Calculations with revPBE in GPAW provide the minimum direct gaps of 6 crystals that contain scandium, which are set out in the table below. Structural relaxation had been performed earlier with rev-vdW-DF2, and the resulting crystal structures were used as they were. The column of mean atomic masses stands apart from the rest, as these values follow from the formula rather than from the calculations.

```
crystal	structure	minimum direct gap (eV)	mean atomic mass (u)
ScGe2SbSe5	P3m1	0.7	78.5
Sc2Ge2Se5	P-3m1	0.8	70.0
ScGe2SbTe5	P3m1	0.4	105.6
Sc2Ge2S5	P-3m1	1.0	43.9
Sc2Ge2Te5	P-3m1	0.8	97.0
ScGe2SbS5	P3m1	0.8	52.5
```

Of all the crystals listed, Sc2Ge2S5 shows the largest minimum direct gap (1.0 eV), while the smallest minimum direct gap belongs to ScGe2SbTe5 (0.4 eV). On the whole, crystals with a higher mean atomic mass tend to have a smaller minimum direct gap, although the tendency is not without exceptions. The comparison between Sc2Ge2Te5 and ScGe2SbSe5 does not fit this picture. The mean atomic mass of Sc2Ge2Te5 is 97.0 u, higher than the 78.5 u of ScGe2SbSe5, but the minimum direct gap of Sc2Ge2Te5 is larger, at 0.8 eV compared with 0.7 eV.